# Results for crystals of two elements: formation energy, mean nearest-neighbour distance and Fermi velocity

Using VASP 6.6.1 at the MS2 level, the formation energy, mean nearest-neighbour distance and Fermi velocity were computed for 7 crystals of two elements, and the table below reports them. While the other values are calculated, the mean atomic mass is simply obtained from the chemical formula.

```json
[
  {"crystal": "Ti3Sn", "structure": "Cu3Au type", "formation energy (eV/atom)": -0.337, "mean nearest-neighbour distance (Å)": 2.92, "mean atomic mass (u)": 65.6, "mean Fermi velocity (×10⁵ m/s)": 1.91},
  {"crystal": "VN", "structure": "zinc blende", "formation energy (eV/atom)": -0.806, "mean nearest-neighbour distance (Å)": 1.91, "mean atomic mass (u)": 32.5, "mean Fermi velocity (×10⁵ m/s)": 2.45},
  {"crystal": "HfN", "structure": "zinc blende", "formation energy (eV/atom)": -1.516, "mean nearest-neighbour distance (Å)": 2.11, "mean atomic mass (u)": 96.2, "mean Fermi velocity (×10⁵ m/s)": 7.63},
  {"crystal": "FePd", "structure": "CsCl type", "formation energy (eV/atom)": 0.000, "mean nearest-neighbour distance (Å)": 2.61, "mean atomic mass (u)": 81.1, "mean Fermi velocity (×10⁵ m/s)": 3.60},
  {"crystal": "VN", "structure": "rock salt", "formation energy (eV/atom)": -1.037, "mean nearest-neighbour distance (Å)": 2.05, "mean atomic mass (u)": 32.5, "mean Fermi velocity (×10⁵ m/s)": 4.29},
  {"crystal": "AlRe2", "structure": "I4/mmm", "formation energy (eV/atom)": -0.260, "mean nearest-neighbour distance (Å)": 2.62, "mean atomic mass (u)": 133.1, "mean Fermi velocity (×10⁵ m/s)": 4.90},
  {"crystal": "BiSb", "structure": "rock salt", "formation energy (eV/atom)": 0.024, "mean nearest-neighbour distance (Å)": 3.14, "mean atomic mass (u)": 165.4, "mean Fermi velocity (×10⁵ m/s)": 7.53}
]
```

For most pairs of crystals in the table, the one whose mean nearest-neighbour distance is larger also has the higher mean atomic mass. A counterexample appears with Ti3Sn and HfN: with 2.92 Å against 2.11 Å, Ti3Sn has the larger mean nearest-neighbour distance, and still its mean atomic mass is lower, at 65.6 u compared with 96.2 u. Among all entries, BiSb shows the largest mean nearest-neighbour distance and VN (zinc blende) the smallest mean nearest-neighbour distance, with values of 3.14 Å and 1.91 Å respectively.